Table of mean nearest-neighbour distance and formation energy, crystals that contain zirconium

Calculations with PET-OMat-S+D3(BJ) in UPET 0.3.1 gave the mean nearest-neighbour distance and formation energy shown here. The set covers 14 crystals that contain zirconium.

```
crystal       structure  mean nearest-neighbour distance (Å)  formation energy (eV/atom)
Zr3Ge3N8             R3                                1.899                      -0.761
ZrHfS4           P2_1/m                                2.543                      -1.689
ZrHfP2Cl2            Pm                                2.555                      -1.223
ZrHfVS6            P3m1                                2.488                      -1.381
Zr2HfSe2S4           Cm                                2.570                      -1.569
Zr2HfSi2GeN8         Pm                                1.853                      -1.092
ZrS2          CdI2 type                                2.557                      -1.671
ZrHfS4              P-1                                2.539                      -1.689
ZrCl4              P2/c                                2.394                      -2.111
ZrPtSe4            P2/m                                2.581                      -0.761
ZrHf3Se3S5           Cm                                2.572                      -1.560
Zr3Si3N8             C2                                1.802                      -1.300
ZrSn2S6           P-3m1                                2.573                      -0.922
ZrHfSeS3             Cm                                2.560                      -1.600
```

Sorting by formation energy does not sort the mean nearest-neighbour distance in any clear way. Group 1: the 3 crystals that contain nitrogen, mean formation energy -1.051 eV/atom. Group 2: all others, mean formation energy -1.471 eV/atom.

Calculations of this kind do not show whether all of these crystals can be made. Some of them exist only on paper.